Crystals that contain tantalum, calculated Poisson's ratio, longitudinal speed of sound and mean nearest-neighbour distance

Each row gives Poisson's ratio, longitudinal speed of sound and mean nearest-neighbour distance for one of 15 crystals that contain tantalum. The numbers were calculated with PET-MAD-S 1.6, using UPET 0.3.1.

| crystal | structure | Poisson's ratio | longitudinal speed of sound (km/s) | mean nearest-neighbour distance (Å) |
|---|---|---|---|---|
| TaB2 | P6/mmm | 0.18 | 6.49 | 1.9990 |
| Ta2Nb2CN3 | P3m1 | 0.21 | 6.80 | 2.2218 |
| Ta2Nb3VN6 | P3m1 | 0.20 | 7.54 | 2.1936 |
| Ta3Nb | P4/mmm | 0.39 | 3.39 | 2.8699 |
| Ta3NbC4 | Pm-3m | 0.27 | 5.84 | 2.2334 |
| TiTaNbC3 | I4mm | 0.21 | 7.21 | 2.1832 |
| TaNbMo2 | P2/m | 0.32 | 4.57 | 2.7786 |
| TaAlCN | P3m1 | 0.31 | 6.45 | 1.9896 |
| Ta3VS10 | P-4 | 0.22 | 3.58 | 2.2089 |
| Ta5VC6 | C2/m | 0.26 | 5.83 | 2.1805 |
| SrTaNO2 | Pmc2_1 | 0.26 | 5.77 | 2.0777 |
| TaNb2V3N6 | P-6 | 0.24 | 8.35 | 1.9674 |
| Ta4CN | P-3 | 0.28 | 5.26 | 2.1610 |
| TaSi4Ge4C | R3m | 0.32 | 5.01 | 2.2491 |
| TaW2Mo | Pmmm | 0.29 | 4.51 | 2.7622 |

- The Poisson's ratio ranges from 0.18 for TaB2 to 0.39 for Ta3Nb.
- A higher longitudinal speed of sound mostly goes with a lower Poisson's ratio here.
- TaAlCN breaks the pattern when set beside Ta3VS10. Its longitudinal speed of sound is higher (6.45 km/s against 3.58 km/s). Its Poisson's ratio, however, is higher (0.31 against 0.22).
- TaB2 and TaAlCN have nearly the same longitudinal speed of sound, 6.49 km/s and 6.45 km/s. Their Poisson's ratio differs clearly: 0.18 against 0.31.